**Calculated substitution energy, change in volume per atom and distance to the site's neighbours of indium-doped crystals**

The following table holds calculated substitution energy, change in volume per atom and distance to the site's neighbours for 13 indium-doped crystals. We run all calculations with PBEsol in GPAW 26.7.0.

```
crystal   crystal structure                                                               defect  substitution energy (eV)  change in volume (%)  mean distance to neighbours (Å)
Li2PtH4              I4/mmm                                           In-doped, cell of 28 atoms                     2.878                 7.485                             1.77
Co4Si3Ge                 R3                                           In-doped, cell of 32 atoms                     1.623                 1.952                             2.64
Si2GeSn                Pmm2                                           In-doped, cell of 24 atoms                     0.546                 1.772                             2.72
Si5Ge3                   Cm                                           In-doped, cell of 32 atoms                     1.257                 1.744                             2.54
TiSi                   Cmmm  In-doped, +0.8% biaxial strain in the (010) plane, cell of 32 atoms                     1.333                 1.529                             2.81
GaBi            zinc blende                                           In-doped, cell of 32 atoms                     0.090                 1.095                             2.87
Cd6SeS5                  Cm                                           In-doped, cell of 36 atoms                     0.784                 0.978                             2.59
Si11Ge                 P3m1                                           In-doped, cell of 48 atoms                     1.115                 0.817                             2.51
CdS                    Imm2    In-doped, −1% biaxial strain in the (110) plane, cell of 32 atoms                     0.756                 0.800                             2.51
CsGeBr3                 R3m                                           In-doped, cell of 35 atoms                    -0.112                 0.296                             2.83
SiSnC                  P3m1                                           In-doped, cell of 24 atoms                     0.180                -0.221                             2.24
Ge5Sn3                 P3m1                                           In-doped, cell of 32 atoms                     0.255                -0.249                             2.59
SnPb                   R-3m                                           In-doped, cell of 32 atoms                    -0.132                -0.660                             3.37
```

Of all crystals in the table, In-doped Li2PtH4 has the largest change in volume per atom (7.485 %) and In-doped SnPb the smallest (-0.660 %). As a rule, where the substitution energy is higher, the change in volume per atom is larger too. Compare In-doped Si11Ge with In-doped Si2GeSn: In-doped Si11Ge has the higher substitution energy, 1.115 eV against 0.546 eV, while its change in volume per atom of 0.817 % is smaller than the 1.772 % of In-doped Si2GeSn. We treat the defects as neutral and compute their energies for atom exchange with the pure elements.